### Table of distance to the site's neighbours and change in volume per atom for point defects in crystals that contain carbon

We calculate the distance to the site's neighbours and change in volume per atom of 8 point defects in crystals that contain carbon with PET-OMat-S, using UPET, and collect the results below.

| crystal | crystal structure | defect | mean distance to neighbours (Å) | change in volume (%) |
|---|---|---|---|---|
| Ta3CN2 | Amm2 | Ti-doped, cell of 36 atoms | 2.18 | -0.403 |
| TaSiC2 | P6_3mc | N-doped, cell of 32 atoms | 2.00 | -0.821 |
| ZrWC | P3m1 | Ti-doped, cell of 27 atoms | 2.17 | -1.300 |
| Nb3CN2 | I4/mmm | 16.7% Ta | 2.22 | -0.387 |
| SiC | R3m | 14.3% S | 2.35 | 8.272 |
| WMoC2 | Pmm2 | 25% Nb | 2.25 | 1.472 |
| MoSiC2 | P3m1 | As-doped, cell of 32 atoms | 2.45 | 3.287 |
| Si3C | P-4m2 | 8.33% Sb | 2.47 | 4.488 |

The change in volume per atom and the distance to the site's neighbours mostly increase together across the table. Compare N-doped TaSiC2 and Ti-doped ZrWC. The change in volume per atom of N-doped TaSiC2 is larger, -0.821 % against -1.300 %, yet its distance to the site's neighbours of 2.00 Å is smaller than the 2.17 Å of Ti-doped ZrWC. Si3C with 8.33% Sb tops the table in distance to the site's neighbours with 2.47 Å. N-doped TaSiC2 sits at the bottom with 2.00 Å.